Computed values for crystals that contain strontium: minimum direct gaps

This table gives calculated values of the minimum direct gaps for 10 crystals that contain strontium. The calculations were carried out with PBEsol in Quantum ESPRESSO. Unlike the other columns, the mean atomic mass is not calculated but is fixed by the chemical formula.

| crystal | structure | minimum direct gap (eV) | mean atomic mass (u) |
|---|---|---|---|
| SrSi6N8 | Imm2 | 3.51 | 24.55 |
| SrGeF6 | Fm-3m | 6.25 | 34.28 |
| SrCa4S5 | R-3m | 2.91 | 40.82 |
| SrHCl | P6_3/mmc | 3.43 | 41.36 |
| BaSrZrTiO6 | F-43m | 2.40 | 46.00 |
| BaSrScSbO6 | R3 | 3.63 | 48.77 |
| SrCl2 | Pnnm | 5.27 | 52.84 |
| SrCaHf2O6 | Fm-3m | 3.72 | 58.07 |
| SrSn2PbO6 | I-42m | 2.01 | 62.82 |
| BaSrHf2O6 | Amm2 | 3.96 | 67.79 |

The values of minimum direct gap span the interval between SrSn2PbO6, at 2.01 eV, and SrGeF6, at 6.25 eV. No clear connection between the minimum direct gap and the mean atomic mass can be seen among these crystals. If the table is divided into the 5 crystals that contain oxygen and the others, the mean minimum direct gap of the two groups is 3.14 eV and 4.27 eV respectively. A calculation of this kind does not reveal whether a crystal can be made. Some of the crystals considered here exist only on paper.